**Calculated bulk modulus, elastic constant C44 and shear modulus of crystals that contain titanium**

The table lists the bulk modulus, elastic constant C44 and shear modulus of 14 crystals that contain titanium. The values were calculated with PBEsol in the unnamed code.

| crystal | structure | bulk modulus (GPa) | C44 (GPa) | shear modulus (GPa) |
|---|---|---|---|---|
| HfTiWC3 | P3m1 | 298.8 | 233.68 | 210.63 |
| TiAlPt2 | P4mm | 179.6 | 71.05 | 46.89 |
| TiTaVAl5 | P4/mmm | 131.4 | 104.38 | 81.50 |
| BaNaTi2O6 | P4/mmm | 168.9 | 89.35 | 99.11 |
| Ti2C | Fd-3m | 150.1 | 120.85 | 83.75 |
| Ti3Al2Mo3 | R32 | 170.9 | 66.77 | 60.50 |
| TiB2 | P6/mmm | 266.2 | 275.49 | 269.30 |
| TiAl2Pt | P3m1 | 133.5 | 53.56 | 53.13 |
| Ti7NbC4 | R3m | 148.2 | 63.58 | 72.11 |
| TiTa2Ru3 | P4/mmm | 259.5 | 90.28 | 90.45 |
| TiAlWC | P-6m2 | 187.4 | 138.35 | 127.21 |
| TiAlCu | half-Heusler | 119.9 | 65.46 | 63.59 |
| Ti2VCN2 | I4mm | 300.4 | 180.63 | 206.03 |
| TiTaNbC3 | I4mm | 311.5 | 188.04 | 223.65 |

The elastic constant C44 and the bulk modulus tend to rise together. A higher elastic constant C44 usually goes with a higher bulk modulus. TiTaVAl5 and Ti3Al2Mo3 are an exception. TiTaVAl5 has the higher elastic constant C44 (104.38 GPa against 66.77 GPa). Yet its bulk modulus is lower, at 131.4 GPa against 170.9 GPa. Ti2C and TiAlPt2 likewise depart from the pattern. Although Ti2C has a higher elastic constant C44 (120.85 GPa versus 71.05 GPa), its bulk modulus is lower (150.1 GPa versus 179.6 GPa). Averaged over the 6 crystals that contain aluminium, the bulk modulus is 153.8 GPa. Averaged over the others, it is 237.9 GPa. With an elastic constant C44 of 89.35 GPa, BaNaTi2O6 is close to TiTa2Ru3 at 90.28 GPa. Yet the bulk modulus of BaNaTi2O6 is 168.9 GPa, against 259.5 GPa for TiTa2Ru3. The lowest bulk modulus is found for TiAlCu, with 119.9 GPa. The highest is found for TiTaNbC3, with 311.5 GPa.